This table contains 14 crystals with the fcc structure with their lattice parameter a and shear modulus, calculated with MACE-MPA-0 in MACE.

| crystal | a (Å) | shear modulus (GPa) |
|---|---|---|
| Sr | 6.0294 | 7.79 |
| Ca | 5.5449 | 6.52 |
| La | 5.2806 | 16.61 |
| Pb | 5.0007 | 9.87 |
| Sc | 4.6241 | 26.12 |
| Zr | 4.5350 | 19.95 |
| Mg | 4.5083 | 14.63 |
| Au | 4.1666 | 19.48 |
| Al | 4.0388 | 27.56 |
| Pd | 3.9596 | 46.28 |
| Tc | 3.8877 | 80.92 |
| Ir | 3.8567 | 227.72 |
| Rh | 3.8394 | 149.24 |
| Ru | 3.8291 | 214.75 |

Shear modulus ranges from 6.52 GPa for Ca to 227.72 GPa for Ir. The data show a general tendency for shear modulus to fall as lattice parameter a rises. The tendency does not hold for Sc compared with Mg. Although Sc has the larger lattice parameter a (4.6241 Å, against 4.5083 Å for Mg), its shear modulus of 26.12 GPa is higher than the 14.63 GPa of Mg. For Tc and Ir, lattice parameter a is nearly the same, 3.8877 Å and 3.8567 Å. Shear modulus, at 80.92 GPa and 227.72 GPa, is clearly different.